The table below lists surface energy and mean nearest-neighbour distance for 10 films that contain molybdenum. All values were calculated at the PBE level with Quantum ESPRESSO.

| crystal | crystal structure | film | surface energy (J/m²) | mean nearest-neighbour distance (Å) |
|---|---|---|---|---|
| PtMo(100) | Pmma | 11.2 Å | 2.300 | 2.6975 |
| WMo3(0001) | R-3m | 4.6 Å | 3.118 | 2.4761 |
| MoN(11-20) | P6_3/mmc | 7.2 Å | 2.291 | 2.1011 |
| MnMo(100) | Cmmm | 6.2 Å | 2.517 | 2.5401 |
| NbPd2MoSi2(100) | Pmn2_1 | 7.4 Å | 2.127 | 2.4505 |
| Nb2WMo(010) | Cmm2 | 9.2 Å | 2.582 | 2.7392 |
| MoSi2C3(010) | Imm2 | 19.3 Å | 1.492 | 1.8807 |
| W2MoSi6(100) | C2/m | 11.8 Å | 2.411 | 2.5089 |
| RuMoN2(11-20) | P6_3/mmc | 7.2 Å | 1.630 | 2.0453 |
| NbW2Mo2(010) | Cm | 6.8 Å | 3.031 | 2.6889 |

- The highest surface energy in the table belongs to WMo3(0001) (3.118 J/m²), the lowest to MoSi2C3(010) (1.492 J/m²).
- Crystals with a higher surface energy tend to have a larger mean nearest-neighbour distance as well, though not in every case.
- The tendency does not hold for WMo3(0001) compared with PtMo(100). With a higher surface energy (3.118 J/m², against 2.300 J/m² for PtMo(100)), WMo3(0001) has a smaller mean nearest-neighbour distance, 2.4761 Å against 2.6975 Å.
- With almost equal surface energies, 2.300 J/m² for PtMo(100) and 2.291 J/m² for MoN(11-20), the two crystals differ clearly in mean nearest-neighbour distance, at 2.6975 Å and 2.1011 Å.